Entries: 13 crystals that contain zinc. Columns: band gap and effective hole mass, as calculated with mBJ in VASP. The crystal structures had been relaxed with PBEsol before these calculations.

```json
[
  {"crystal": "CaMgZn4As4 (P2/m)", "band gap (eV)": 0.779, "hole mass (mₑ)": 0.22},
  {"crystal": "Zn2HgSe2S (I-4m2)", "band gap (eV)": 1.650, "hole mass (mₑ)": 0.39},
  {"crystal": "ZnCd3Te2Se2 (Pm)", "band gap (eV)": 1.656, "hole mass (mₑ)": 0.39},
  {"crystal": "ZnSiAs2 (I-42d)", "band gap (eV)": 1.747, "hole mass (mₑ)": 0.24},
  {"crystal": "ZnCd4Te5 (R3m)", "band gap (eV)": 1.828, "hole mass (mₑ)": 0.32},
  {"crystal": "MgZn2Cd3O6 (Cm)", "band gap (eV)": 2.183, "hole mass (mₑ)": 1.04},
  {"crystal": "Mg2Zn3CdSe6 (P3m1)", "band gap (eV)": 2.508, "hole mass (mₑ)": 0.63},
  {"crystal": "MgZn3Se4 (Pm)", "band gap (eV)": 3.022, "hole mass (mₑ)": 0.50},
  {"crystal": "MgZn3SeS3 (R3m)", "band gap (eV)": 3.165, "hole mass (mₑ)": 0.56},
  {"crystal": "CaZn2SeS2 (P3m1)", "band gap (eV)": 3.281, "hole mass (mₑ)": 0.62},
  {"crystal": "Zn2BeSeS2 (P3m1)", "band gap (eV)": 3.349, "hole mass (mₑ)": 0.52},
  {"crystal": "MgZn2Se2S (I-4m2)", "band gap (eV)": 3.414, "hole mass (mₑ)": 0.55},
  {"crystal": "ZnSi2GeO6 (R3)", "band gap (eV)": 5.300, "hole mass (mₑ)": 1.76}
]
```

As a rule, though not without exceptions, a crystal with a larger band gap also has a larger effective hole mass. The comparison between Zn2BeSeS2 and MgZn2Cd3O6 breaks the pattern. The band gap is 3.349 eV for Zn2BeSeS2 and 2.183 eV for MgZn2Cd3O6, but the effective hole mass of Zn2BeSeS2, 0.52 mₑ, is smaller than the 1.04 mₑ found for MgZn2Cd3O6.